Copper-doped crystals that contain oxygen: distance to the site's neighbours and change in volume per atom

We run MACE-MPA-0 calculations in MACE on 12 copper-doped crystals that contain oxygen and collect their distance to the site's neighbours and change in volume per atom in the table below.

| crystal | crystal structure | defect | mean distance to neighbours (Å) | change in volume (%) |
|---|---|---|---|---|
| ScTaPb2O6 | Amm2 | Cu-doped, cell of 40 atoms | 2.138 | -0.85 |
| Mg2SiO4 | Imma | Cu-doped, cell of 28 atoms | 2.135 | 0.65 |
| Ti2MnNiO6 | R3 | Cu-doped, cell of 40 atoms | 2.192 | 0.10 |
| Mg2VO4 | spinel | Cu-doped, cell of 28 atoms | 2.129 | -0.30 |
| ZnWO4 | P2/c | Cu-doped, cell of 24 atoms | 2.122 | -0.25 |
| CoCO3 | R-3c | Cu-doped, cell of 40 atoms | 2.140 | -0.52 |
| ZnSnO3 | R-3 | Cu-doped, cell of 40 atoms | 2.174 | -0.02 |
| MgCdO2 | P3m1 | Cu-doped, cell of 36 atoms | 2.064 | -0.03 |
| Mg2ZnCdO4 | Pm | Cu-doped, cell of 32 atoms | 2.009 | -0.16 |
| MgHfSi2O7 | C2 | Cu-doped, cell of 44 atoms | 2.330 | 0.25 |
| Mg5ZnO6 | P2/m | Cu-doped, cell of 48 atoms | 2.197 | -0.08 |
| ZnBeO2 | I-42d | Cu-doped, cell of 32 atoms | 1.959 | 3.55 |

Of all these crystals, Cu-doped ScTaPb2O6 shows the smallest change in volume per atom at -0.85 %, while Cu-doped ZnBeO2 reaches 3.55 %, the largest change in volume per atom here. Knowing the change in volume per atom of a crystal here tells us little about its distance to the site's neighbours.